## Point defects in crystals that contain tin and their density of states near the Fermi level and substitution energy

We calculated the density of states near the Fermi level and substitution energy of 13 point defects in crystals that contain tin with PBE+D3(BJ), using the unnamed code, and the results are listed below.

```
crystal,crystal structure,defect,DOS within 0.4 eV of the Fermi level (states/eV per atom),substitution energy (eV)
TiSnS4,P2/m,"Bi-doped, cell of 24 atoms",0.24,3.47
Sn2PbO3,P2_1/m,"Au-doped, cell of 24 atoms",0.11,2.90
SnO,P4/nmm,"Cu-doped, −0.75% biaxial strain in the (001) plane, cell of 32 atoms",0.11,2.24
ZrSnSe2S2,P2/m,"As-doped, cell of 24 atoms",0.23,1.49
TaSnSe4,P-3m1,"Bi-doped, cell of 24 atoms",0.22,1.32
HfNbSnS6,P3m1,"Ti-doped, cell of 36 atoms",0.26,0.84
PtSnSe3S,P3m1,"As-doped, cell of 24 atoms",0.25,0.45
WMo2SnTe8,Pm,"As-doped, cell of 24 atoms",0.47,0.42
VSnS4,P2/m,"Sb-doped, cell of 24 atoms",0.49,0.31
NbSnTe4,P2/m,"Pt-doped, cell of 24 atoms",0.47,-0.09
PtSnTe4,P2/m,"In-doped, cell of 24 atoms",0.38,-0.15
Sn4Te3Se2S3,Pm,"Cl-doped, cell of 24 atoms",0.28,-0.76
TaSnSe2S2,Pm,"Cl-doped, cell of 24 atoms",0.32,-0.77
```

On the whole, a higher substitution energy goes with a lower density of states near the Fermi level in this table. Expect some exceptions. Compare Sb-doped VSnS4 with Cl-doped TaSnSe2S2: Sb-doped VSnS4 has a higher substitution energy (0.31 eV versus −0.77 eV), and still its density of states near the Fermi level of 0.49 states/eV per atom is higher than the 0.32 states/eV per atom of Cl-doped TaSnSe2S2. Averaged over the 4 crystals that contain tellurium, the density of states near the Fermi level is 0.40 states/eV per atom, compared with 0.25 states/eV per atom for the rest.

These are neutral defects. Atoms removed or added are exchanged with the pure elements, and the energies refer to that.